### Results for point defects in crystals that contain tungsten: change in volume per atom and distance to the site's neighbours

Calculations with HSE06 in the unnamed plane-wave code have given us the change in volume per atom and distance to the site's neighbours of 10 point defects in crystals that contain tungsten, which are set out in the table below.

```
crystal    crystal structure                      defect  change in volume (%)  mean distance to neighbours (Å)
SrWO4                 I4_1/a                      10% Lu                 −2.42                             2.40
WB3                     R-3m                       25% V                 −1.92                             2.28
MgWO4                   P2/c  Cu-doped, cell of 24 atoms                  0.11                             2.10
CaWO4                 I4_1/a                    12.5% Bi                  0.43                             2.46
TiWSi3C5                P3m1   B-doped, cell of 40 atoms                  0.81                             2.01
W2B                   I4/mcm  Zr-doped, cell of 24 atoms                  1.60                             2.80
Nb2WSi3C6               P3m1  As-doped, cell of 48 atoms                  2.77                             2.23
WN                   WC type  Cl-doped, cell of 36 atoms                  3.12                             2.37
WB2                 P6_3/mmc                    12.5% Ga                 11.48                             2.13
BaWO4                 I4_1/a                    12.5% Se                 17.15                             2.33
```

The largest change in volume per atom in the table belongs to BaWO4 with 12.5% Se (17.15 %), and the smallest to SrWO4 with 10% Lu (−2.42 %). The distance to the site's neighbours and the change in volume per atom do not appear to be connected in any clear way for these crystals.